## Computed minimum optical phonon frequency and formation energy for crystals of three elements

The table below lists the minimum optical phonon frequency and formation energy of 13 crystals of three elements, all calculated with RPBE in the unnamed plane-wave code.

| crystal | structure | min. optical phonon at Γ (cm⁻¹) | formation energy (eV/atom) |
|---|---|---|---|
| TiAlIr2 | P4/mmm | 88 | −0.893 |
| Li8Te3O | Pm-3m | −155 | −1.044 |
| ZrTiH2 | Pmmm | 160 | −0.310 |
| Zn4SeS3 | P3m1 | 49 | −0.746 |
| NbBC2 | P6_3mc | −96 | 0.484 |
| Li8Se3O | Pm-3m | −140 | −1.239 |
| TiAlRh2 | P4/mmm | 103 | −0.916 |
| TaBC2 | P6_3mc | −80 | 0.460 |
| Cd4SeS3 | P3m1 | 32 | −0.633 |
| TiAlCu2 | P4/mmm | 118 | −0.180 |
| WSiO4 | Cmmm | 153 | −1.940 |
| VBC2 | P6_3mc | −37 | 0.357 |
| Al2NiRu | P4/mmm | 155 | −0.683 |

We find no clear relation between the formation energy and the minimum optical phonon frequency in this table.

In the table of phonon frequencies, a negative value stands for an imaginary mode. Where such a value appears, the structure is not stable as given.